**The mean nearest-neighbour distance and bulk modulus of crystals of space group Pm-3m**

What follows is a table of 14 crystals of space group Pm-3m with their mean nearest-neighbour distance and bulk modulus, each value calculated with PET-OMAD-S in UPET 0.3.1.

```
crystal   mean nearest-neighbour distance (Å)  bulk modulus (GPa)
Rb4I3F                                  3.537                  12
K4H3Br                                  3.040                  16
KLi3I4                                  3.152                  18
K4Cl3F                                  3.044                  20
K4BrF3                                  2.904                  22
Pb4TeSe3                                3.102                  46
Sr3MgSe4                                3.031                  46
Ba4S3O                                  3.097                  49
Ca4Se3S                                 2.905                  52
LaPb3S4                                 2.951                  60
Ti3AlB                                  2.293                 130
Nb4Si3C                                 2.477                 178
GaIn3N4                                 2.285                 179
Ti3GaN4                                 2.108                 313
```

The mean nearest-neighbour distance and the bulk modulus broadly run against each other here, so that a larger mean nearest-neighbour distance usually comes with a lower bulk modulus. An example that does not follow the pattern is Pb4TeSe3, whose mean nearest-neighbour distance of 3.102 Å exceeds the 3.040 Å of K4H3Br, while the bulk modulus of Pb4TeSe3 (46 GPa) is higher than that of K4H3Br (16 GPa). Ba4S3O and K4BrF3 go against it too, since Ba4S3O has the larger mean nearest-neighbour distance (3.097 Å against 2.904 Å) and yet its bulk modulus is higher than that of K4BrF3 (49 GPa against 22 GPa). Ti3GaN4 comes out with the highest bulk modulus in the table (313 GPa), and Rb4I3F with the lowest bulk modulus (12 GPa). Among the crystals that contain potassium, of which there are 4, the mean bulk modulus comes to 19 GPa. The other crystals have a mean of 106 GPa.